**Table of band gap and density for crystals of three elements**

Using SIESTA, the band gap and density of the 9 crystals of three elements collected in this table were computed with PBE+D3. The column of mean atomic masses is derived from the formulas rather than computed.

```
crystal,band gap (eV),mean atomic mass (u),density (g/cm³)
Na3LiI4 (Pm-3m),3.98,73,3.856
LiH2N (Pccn),3.14,6,1.329
MgGeN2 (Pna2_1),2.55,31,4.264
MgCd2Te3 (I-4m2),1.37,105,5.144
BaMg2Sb2 (P-3m1),1.09,86,4.429
ZnGa2Te4 (I-42m),0.52,102,5.631
SiGe5Sn2 (Ama2),0.00,79,4.900
GaInAs2 (P-4m2),0.00,84,5.240
GaInSb2 (R3m),0.00,107,5.398
```

Moving to entries with a larger band gap, one usually finds that the density is lower. One deviation concerns ZnGa2Te4 and SiGe5Sn2, where the band gap is larger for ZnGa2Te4 (0.52 eV, compared with 0.00 eV for SiGe5Sn2) but the density of ZnGa2Te4 (5.631 g/cm³) is higher than that of SiGe5Sn2 (4.900 g/cm³). A mean band gap of 0.17 eV is found for the 3 entries that contain gallium, while the remaining entries give 2.02 eV.